The volume per atom and lattice parameter c of 7 crystals of the WC type were computed at the MACE-MPA-0 level with MACE. The table below collects the results. The mean atomic mass required no calculation. It was determined from the formula of each crystal.

```
crystal,volume per atom (Å³),c (Å),mean atomic mass (u)
LuTe,27.720,4.02,151.28
ErY,31.436,5.62,128.08
InAg,21.207,4.62,111.34
TiN,9.768,2.69,30.94
RhRu,13.922,4.32,101.99
TaS,15.450,3.32,106.50
SnC,13.998,3.00,65.36
```

A larger volume per atom generally went together with a larger lattice parameter c. Against this tendency, the lattice parameter c of TaS (3.32 Å) was smaller than that of RhRu (4.32 Å), even though its volume per atom was larger (15.450 Å³ against 13.922 Å³). The volume per atom of RhRu (13.922 Å³) was close to that of SnC (13.998 Å³). Their lattice parameter c, however, was clearly different, at 4.32 Å and 3.00 Å. At 5.62 Å, ErY showed the largest lattice parameter c of the table. TiN showed the smallest lattice parameter c, at 2.69 Å.